# Calculated distance to the site's neighbours and maximum gap near the Fermi level of point defects in crystals that contain tungsten

We calculated the distance to the site's neighbours and maximum gap near the Fermi level of 10 point defects in crystals that contain tungsten with GFN1-xTB, using tblite, and collected the results in the table.

| crystal | crystal structure | defect | mean distance to neighbours (Å) | max. gap near the Fermi level (eV) |
|---|---|---|---|---|
| WSe2 | – | As-doped, sheet, cell of 36 atoms | 2.51 | 1.905 |
| WMoS4 | R3m | Ta-doped, cell of 24 atoms | 2.44 | 1.417 |
| W4SeS7 | P3m1 | Ta-doped, cell of 48 atoms | 2.44 | 1.378 |
| WMo3Se8 | Pmm2 | Ta-doped, cell of 24 atoms | 2.55 | 0.971 |
| WS2 | R3m | 14.3% V | 2.37 | 0.852 |
| W2SeS3 | P3m1 | As-doped, cell of 24 atoms | 2.54 | 0.682 |
| WMoSe4 | P-6m2 | P-doped, cell of 24 atoms | 2.45 | 0.482 |
| WMo3S8 | Cm | 12.5% Cl | 2.80 | 0.329 |
| WMoSe2S2 | P3m1 | N-doped, cell of 24 atoms | 2.00 | 0.245 |
| W3MoS8 | P-6m2 | Sc-doped, cell of 48 atoms | 2.43 | 0.215 |

Among these crystals, Sc-doped W3MoS8 has the smallest maximum gap near the Fermi level (0.215 eV) and As-doped WSe2 the largest (1.905 eV). Knowing the distance to the site's neighbours of a crystal here tells you little about its maximum gap near the Fermi level. Averaged over the 6 crystals that contain molybdenum, the maximum gap near the Fermi level is 0.610 eV. The remaining crystals average 1.204 eV.